This table holds calculated density of states near the Fermi level and Fermi velocity for 6 crystals that contain rhodium. The method is WC+SOC, the program FLEUR. All structures had first been relaxed, using PBEsol. Unlike the other columns, the mean atomic mass comes from the formula alone.

```
crystal           DOS within 0.2 eV of the Fermi level (states/eV per atom)  mean atomic mass (u)  mean Fermi velocity (×10⁵ m/s)
Cu2PtRh (I4/mmm)                                                        1.4                 106.3                            2.41
PtRh (P-3m1)                                                            1.6                 149.0                            3.14
CuRh (P-3m1)                                                            1.1                  83.2                            3.35
PtRhIr2 (I4/mmm)                                                        1.2                 170.6                            3.99
PtRhRu2 (I4/mmm)                                                        1.2                 125.0                            4.59
RhRu (P-3m1)                                                            1.0                 102.0                            4.62
```

The density of states near the Fermi level mostly falls as the Fermi velocity rises: a higher Fermi velocity tends to mean a lower density of states near the Fermi level. Exceptions exist. For PtRhRu2, the Fermi velocity is 4.59 ×10⁵ m/s and the density of states near the Fermi level 1.2 states/eV per atom, for CuRh they are 3.35 ×10⁵ m/s and 1.1 states/eV per atom, so the Fermi velocity of PtRhRu2 is higher while its density of states near the Fermi level is higher. The density of states near the Fermi level is highest for PtRh and lowest for RhRu, at 1.6 states/eV per atom and 1.0 states/eV per atom.